## Crystals of space group R3m compared by elastic constant C12 and lattice parameter a

Each row of the table is one of 8 crystals of space group R3m, and the columns give the elastic constant C12 and lattice parameter a. These values were obtained by calculation with HSE06 in the unnamed plane-wave code.

```
crystal     C12 (GPa)   a (Å)
Ti7TaC4         109.6  6.0906
Ti7NbC4         105.6  6.0977
ZnS              55.8  3.8346
ZnSe             46.1  4.0280
GaIn3Sb2P2       35.1  4.3238
ZnTe             33.9  4.3396
CdTe             31.6  4.6378
MgTe             29.9  4.5746
```

Knowing the elastic constant C12 of a crystal in this table tells you little about its lattice parameter a. The highest elastic constant C12 belongs to Ti7TaC4 (109.6 GPa), the lowest to MgTe (29.9 GPa). The 3 crystals that contain tellurium have a mean elastic constant C12 of 31.8 GPa. For the others the mean is 70.4 GPa.